Calculated minimum direct gap and energy above the bulk of sheets that contain chlorine

The table below lists the minimum direct gap and energy above the bulk of 11 sheets that contain chlorine, as calculated with PBE+D3(BJ) in GPAW.

<table>
<tr><th>crystal</th><th>form</th><th>minimum direct gap (eV)</th><th>energy above the bulk (J/m²)</th></tr>
<tr><td>CuSbPCl</td><td>single layer</td><td>0.99</td><td>0.61</td></tr>
<tr><td>NaNbCl6</td><td>2 layers</td><td>2.27</td><td>0.22</td></tr>
<tr><td>TiAsCl</td><td>2 layers</td><td>0.82</td><td>0.45</td></tr>
<tr><td>ZrTi3N4Cl4</td><td>2 layers</td><td>0.58</td><td>0.28</td></tr>
<tr><td>HfCdCl6</td><td>3 layers</td><td>3.70</td><td>0.18</td></tr>
<tr><td>Zn2GeP2Cl2</td><td>single layer</td><td>1.14</td><td>0.39</td></tr>
<tr><td>MgCdBr2Cl2</td><td>2 layers</td><td>3.58</td><td>0.20</td></tr>
<tr><td>TiZnCl2O2</td><td>3 layers</td><td>1.34</td><td>0.26</td></tr>
<tr><td>ZrHfP2Cl2</td><td>single layer</td><td>2.04</td><td>0.36</td></tr>
<tr><td>Bi2BrClO2</td><td>2 layers</td><td>2.44</td><td>0.36</td></tr>
<tr><td>AlAgCl4</td><td>3 layers</td><td>3.13</td><td>0.22</td></tr>
</table>

The minimum direct gap and the energy above the bulk are seen to move in opposite directions in most cases, so that crystals with a larger minimum direct gap tend to show a lower energy above the bulk. Exceptions do occur. For Zn2GeP2Cl2, a minimum direct gap of 1.14 eV is found together with an energy above the bulk of 0.39 J/m², and for ZrTi3N4Cl4, a minimum direct gap of 0.58 eV together with an energy above the bulk of 0.28 J/m². Thus Zn2GeP2Cl2 has the larger minimum direct gap, but its energy above the bulk is higher. Likewise, the tendency is not followed by Bi2BrClO2 and TiZnCl2O2. For Bi2BrClO2, a minimum direct gap of 2.44 eV is found, against 1.34 eV for TiZnCl2O2, while the energy above the bulk of Bi2BrClO2 (0.36 J/m²) is higher than that of TiZnCl2O2 (0.26 J/m²). For the 3 crystals that contain titanium, the minimum direct gap averages 0.91 eV. The remaining crystals average 2.41 eV.